Below are 8 elemental crystals with their mean nearest-neighbour distance and basal-plane phonon-limited resistivity at 300 K, all computed with r2SCAN using the unnamed code.

| crystal | structure | mean nearest-neighbour distance (Å) | basal-plane phonon-limited resistivity at 300 K (μΩ cm) |
|---|---|---|---|
| Rh | P6_3/mmc | 2.69 | 8.25 |
| Sn | I4_1/amd | 3.04 | 9.40 |
| Hf | hcp | 3.12 | 27.74 |
| Rh | hcp | 2.68 | 10.85 |
| Cd | P6_3/mmc | 3.00 | 10.67 |
| Cu | hcp | 2.53 | 2.29 |
| Li | R-3m | 3.08 | 9.50 |
| Cu | R-3m | 2.52 | 1.97 |

No crystal in the table exceeds Hf in mean nearest-neighbour distance (3.12 Å), and none falls below Cu (R-3m) (2.52 Å). Sorting by basal-plane phonon-limited resistivity at 300 K roughly sorts by mean nearest-neighbour distance as well, with larger mean nearest-neighbour distances mostly among crystals of higher basal-plane phonon-limited resistivity at 300 K. The tendency fails for Rh (hcp) compared with Sn. Its basal-plane phonon-limited resistivity at 300 K is higher (10.85 μΩ cm against 9.40 μΩ cm), but its mean nearest-neighbour distance is smaller (2.68 Å against 3.04 Å).